Here we look at 7 crystals of space group R3m that contain selenium. Their Poisson's ratio and mean nearest-neighbour distance, given in the table, come from calculations with PBE+D3(BJ) carried out in the unnamed code.

| crystal | Poisson's ratio | mean nearest-neighbour distance (Å) |
|---|---|---|
| BiSbTe2Se | 0.24 | 2.99 |
| Bi4TeSe5 | 0.25 | 2.94 |
| BiSbTeSe2 | 0.24 | 2.94 |
| ScSbTeSe2 | 0.23 | 2.79 |
| Mo2TeSeS2 | 0.22 | 2.48 |
| Bi4Te5Se | 0.25 | 3.06 |
| MoTeSe | 0.20 | 2.60 |

Averaging the Poisson's ratio over the 4 crystals that contain bismuth gives 0.24, compared with 0.22 for the rest. As a rule, though not without exceptions, a higher Poisson's ratio goes together with a larger mean nearest-neighbour distance in this table. A case that runs against it is Bi4TeSe5, whose Poisson's ratio of 0.25 exceeds the 0.24 of BiSbTe2Se, while its mean nearest-neighbour distance of 2.94 Å is smaller than the value for BiSbTe2Se, 2.99 Å.